This table contains 8 crystals of four elements with their transverse speed of sound, elastic constant C33 and elastic constant C13, calculated with PBEsol in VASP.

| crystal | structure | transverse speed of sound (km/s) | C33 (GPa) | C13 (GPa) |
|---|---|---|---|---|
| GeSnTeSe | R3m | 2.180 | 55.83 | 29.66 |
| LiGeBSe4 | I-4 | 1.992 | 49.37 | 31.73 |
| Li2Ag2TeSe | P4mm | 1.622 | 64.49 | 32.48 |
| GaIn5As3P3 | P3m1 | 2.414 | 123.65 | 32.72 |
| AlGa2As2P | P3m1 | 3.184 | 152.18 | 36.71 |
| Ga5SbAs2P2 | I-4m2 | 2.937 | 111.10 | 50.13 |
| AlGa2AsP2 | I-4m2 | 3.441 | 122.43 | 58.30 |
| Sc3Zn2GaO8 | R-3m | 3.903 | 277.10 | 102.95 |

Transverse speed of sound: maximum 3.903 km/s for Sc3Zn2GaO8, minimum 1.622 km/s for Li2Ag2TeSe. A higher elastic constant C13 mostly goes with a higher transverse speed of sound. Li2Ag2TeSe departs from the tendency relative to GeSnTeSe: elastic constant C13 32.48 GPa against 29.66 GPa, transverse speed of sound 1.622 km/s against 2.180 km/s. Its transverse speed of sound is thus lower although its elastic constant C13 is higher.